### Calculated elastic constant C12, transverse speed of sound, elastic constant C13 and formation energy of crystals of three elements

The table lists the elastic constant C12, transverse speed of sound, elastic constant C13 and formation energy of 12 crystals of three elements, calculated with PET-OMAD-S in UPET 0.3.1.

```
crystal   structure  C12 (GPa)  transverse speed of sound (km/s)  C13 (GPa)  formation energy (eV/atom)
InAgSn         P3m1         46                             1.171       56.4                      0.0238
ZnHg3Se4       P3m1         44                             1.437       37.2                     −0.2959
CsLiSe       P4/nmm         12                             1.783       13.7                     −1.2196
MgZn4S5         R3m         55                             2.762       42.2                     −0.9375
Al3CuPt        P3m1         85                             2.908       63.4                     −0.5939
TaNbRu6      P4/mmm        226                             3.083      226.5                     −0.1646
Al2InP3       I-4m2         36                             3.311       60.0                     −0.4354
Ta2Nb3C5       R-3m        175                             3.664      215.1                     −0.6565
GaB2P3         P3m1         62                             4.153       72.0                     −0.2160
GaAlN2        I-42d        145                             4.746      145.3                     −1.0429
Y3ZrB8       P6/mmm         58                             5.422       73.3                     −0.7369
ScAlN2       P4/mmm         45                             6.440      110.8                     −1.5667
```

The transverse speed of sound generally follows the elastic constant C13: a higher elastic constant C13 mostly comes with a higher transverse speed of sound. The tendency does not hold for TaNbRu6 and Y3ZrB8. With 226.5 GPa against 73.3 GPa, TaNbRu6 leads in elastic constant C13, while its transverse speed of sound of 3.083 km/s is lower than the 5.422 km/s of Y3ZrB8.

The tendency also fails for InAgSn relative to CsLiSe: despite a higher elastic constant C13 (56.4 GPa against 13.7 GPa), InAgSn shows a lower transverse speed of sound, namely 1.171 km/s against 1.783 km/s. A mean transverse speed of sound of 4.351 km/s holds for the 4 crystals that contain aluminium, and a mean of 2.934 km/s for all others. The transverse speed of sound ranges from 1.171 km/s for InAgSn to 6.440 km/s for ScAlN2.